## Table of volume per atom, formation energy and minimum direct gap for crystals that contain germanium

I ran PBEsol calculations in VASP for 6 crystals that contain germanium, and the table collects the resulting volume per atom, formation energy and minimum direct gap. Unlike the other columns, the mean atomic mass does not depend on the calculations. It is given by the formula.

| crystal | mean atomic mass (u) | volume per atom (Å³) | formation energy (eV/atom) | minimum direct gap (eV) |
|---|---|---|---|---|
| Si4Ge (R3m) | 37 | 20.5 | 0.0076 | 1.22 |
| Ge3SnTe4 (Pm) | 106 | 27.7 | -0.1300 | 0.21 |
| MgGeP2 (Pna2_1) | 40 | 22.0 | -0.2928 | 1.54 |
| GeCO4 (P2_1) | 25 | 10.2 | -1.3435 | 3.81 |
| HfGe2SnO8 (Cmm2) | 48 | 10.8 | -2.1862 | 1.79 |
| Zr2GeSnO8 (Amm2) | 42 | 11.0 | -2.5165 | 1.63 |

The minimum direct gap is largest for GeCO4, with 3.81 eV, and smallest for Ge3SnTe4, with 0.21 eV. Crystals with a larger volume per atom tend to have a smaller minimum direct gap, though this is a tendency rather than a strict rule.

MgGeP2 goes against this. Its volume per atom is larger than that of Si4Ge (22.0 Å³ against 20.5 Å³), yet its minimum direct gap is larger (1.54 eV against 1.22 eV). If you take only the 3 crystals that contain oxygen, their mean minimum direct gap is 2.41 eV. For the others it is 0.99 eV.